The table lists electron affinity, band gap and ionisation energy for 9 single layers, calculated at the PBE level with PySCF 2.15.1. The calculations use structures previously relaxed with LDA.

| crystal | electron affinity (eV) | band gap (eV) | ionisation energy (eV) |
|---|---|---|---|
| SnSeS | 5.312 | 1.0 | 6.3 |
| ZrSnS4 | 6.331 | 0.2 | 6.5 |
| GeS | 3.111 | 1.2 | 4.4 |
| HfSeS | 5.138 | 0.8 | 5.9 |
| Ge4SeS3 | 3.121 | 1.1 | 4.2 |
| MnSnP2S6 | 4.185 | 1.0 | 5.2 |
| HfSnS4 | 6.318 | 0.3 | 6.6 |
| Pb2SeS | 2.871 | 1.4 | 4.2 |
| GeSe | 3.252 | 0.9 | 4.1 |

Extremes of band gap: Pb2SeS at 1.4 eV and ZrSnS4 at 0.2 eV. Band gap and electron affinity tend to move in opposite directions across the table. Counter to this, the electron affinity of SnSeS (5.312 eV) is larger than that of GeSe (3.252 eV), although SnSeS has the larger band gap (1.0 eV against 0.9 eV). The 4 crystals that contain tin have a mean band gap of 0.6 eV, against 1.1 eV for the rest.